I calculated the density, volume per atom and formation energy of 11 crystals of space group P6_3/mmc with optB88-vdW, using CP2K, and collected the results in the table below. The mean atomic mass is not a result of the calculations. It follows directly from each formula.

```json
[
  {"crystal": "TaS2", "mean atomic mass (u)": 82, "density (g/cm³)": 6.893, "volume per atom (Å³)": 19.68, "formation energy (eV/atom)": -1.311},
  {"crystal": "HfSe2", "mean atomic mass (u)": 112, "density (g/cm³)": 7.223, "volume per atom (Å³)": 25.78, "formation energy (eV/atom)": -1.242},
  {"crystal": "MoS2", "mean atomic mass (u)": 53, "density (g/cm³)": 4.785, "volume per atom (Å³)": 18.52, "formation energy (eV/atom)": -1.067},
  {"crystal": "CaGa2", "mean atomic mass (u)": 60, "density (g/cm³)": 4.584, "volume per atom (Å³)": 21.68, "formation energy (eV/atom)": -0.573},
  {"crystal": "WSe2", "mean atomic mass (u)": 114, "density (g/cm³)": 8.873, "volume per atom (Å³)": 21.32, "formation energy (eV/atom)": -0.536},
  {"crystal": "NaAuTe", "mean atomic mass (u)": 116, "density (g/cm³)": 6.976, "volume per atom (Å³)": 27.58, "formation energy (eV/atom)": -0.508},
  {"crystal": "CaIn2", "mean atomic mass (u)": 90, "density (g/cm³)": 5.378, "volume per atom (Å³)": 27.76, "formation energy (eV/atom)": -0.467},
  {"crystal": "Ir3W", "mean atomic mass (u)": 190, "density (g/cm³)": 21.432, "volume per atom (Å³)": 14.73, "formation energy (eV/atom)": -0.357},
  {"crystal": "SiS2", "mean atomic mass (u)": 31, "density (g/cm³)": 2.777, "volume per atom (Å³)": 18.38, "formation energy (eV/atom)": -0.214},
  {"crystal": "PtS2", "mean atomic mass (u)": 86, "density (g/cm³)": 7.620, "volume per atom (Å³)": 18.83, "formation energy (eV/atom)": -0.019},
  {"crystal": "WTe2", "mean atomic mass (u)": 146, "density (g/cm³)": 8.947, "volume per atom (Å³)": 27.16, "formation energy (eV/atom)": 0.026}
]
```

I see a tendency for crystals with a higher density to have a higher mean atomic mass too, with some exceptions. This does not hold for PtS2 and NaAuTe: PtS2 has the higher density of the two, 7.620 g/cm³ against 6.976 g/cm³, and still the lower mean atomic mass, 86 u against 116 u. Its atoms taking up more room (27.58 Å³ per atom against 18.83 Å³ for PtS2) is what makes NaAuTe the less dense crystal, even with its heavier atoms. Density is simply the mean atomic mass divided by the volume per atom. I find the highest density for Ir3W (21.432 g/cm³) and the lowest density for SiS2 (2.777 g/cm³). For the 3 crystals that contain tungsten, the density averages 13.084 g/cm³, against 5.779 g/cm³ for the remaining ones.